The table lists mean nearest-neighbour distance and surface energy for 13 films with (100) faces that contain nitrogen, calculated with MACE-MPA-0 in MACE 0.3.16.

| crystal | crystal structure | film | mean nearest-neighbour distance (Å) | surface energy (J/m²) |
|---|---|---|---|---|
| Ga3Sb2N(100) | I-4m2 | 5.8 Å | 2.302 | 0.3 |
| Si2CN4(100) | Aea2 | 5.5 Å | 1.468 | 1.2 |
| Ti5NbN6(100) | C2/m | 12.7 Å | 2.075 | 1.3 |
| Sr2InSbN4(100) | C2/m | 5.8 Å | 2.308 | 1.4 |
| GaAlN2(100) | Pca2_1 | 13.6 Å | 1.878 | 1.8 |
| Ti4CN(100) | C2/m | 8.9 Å | 2.071 | 2.0 |
| TaNbN(100) | P4/nmm | 4.7 Å | 2.059 | 2.1 |
| Y2Si3N4O3(100) | P-42_1m | 7.6 Å | 1.747 | 2.2 |
| ZrHf3N4(100) | Imm2 | 4.7 Å | 2.117 | 2.2 |
| Nb2CN(100) | Imm2 | 4.5 Å | 2.108 | 2.3 |
| Y2Sc3N5(100) | C2/m | 19.0 Å | 2.235 | 2.5 |
| Zr3Hf2N5(100) | C2/m | 18.5 Å | 2.205 | 2.5 |
| Sc4InN5(100) | C2/m | 4.6 Å | 2.028 | 2.7 |

The mean nearest-neighbour distance is largest for Sr2InSbN4(100), at 2.308 Å, and smallest for Si2CN4(100), at 1.468 Å. In this set, the mean nearest-neighbour distance does not follow the surface energy in any clear way.